The values of mean nearest-neighbour distance, effective hole mass, band gap and density in this table are calculated, not measured. They come from r2SCAN+rVV10 runs in the unnamed plane-wave code for 9 crystals of space group I-42m.

| crystal | mean nearest-neighbour distance (Å) | hole mass (mₑ) | band gap (eV) | density (g/cm³) |
|---|---|---|---|---|
| Mg2AlAgS4 | 2.339 | 1.7 | 2.9 | 2.98 |
| Ag2WSe4 | 2.439 | 0.7 | 1.2 | 6.38 |
| LaScGa2O6 | 2.021 | 1.0 | 3.6 | 6.40 |
| Al4SbAsP2 | 2.436 | 0.3 | 1.2 | 3.31 |
| LaGa2BiO6 | 2.062 | 1.4 | 2.9 | 8.40 |
| Be3CdO4 | 1.732 | 2.2 | 3.6 | 4.87 |
| Ga4SbAsP2 | 2.423 | 0.2 | 1.0 | 4.94 |
| LaLuGa2O6 | 2.035 | 1.0 | 4.3 | 8.21 |
| In4SbAsP2 | 2.612 | 0.1 | 0.4 | 5.27 |

Of all entries, Be3CdO4 shows the largest effective hole mass (2.2 mₑ). The smallest effective hole mass belongs to In4SbAsP2 (0.1 mₑ). A larger effective hole mass usually goes with a smaller mean nearest-neighbour distance here. This is a tendency, not a strict rule. Mg2AlAgS4 and LaScGa2O6 do not fit the tendency. The effective hole mass is 1.7 mₑ for Mg2AlAgS4 and 1.0 mₑ for LaScGa2O6. The mean nearest-neighbour distance is 2.339 Å for Mg2AlAgS4 and 2.021 Å for LaScGa2O6, so the mean nearest-neighbour distance of Mg2AlAgS4 is larger.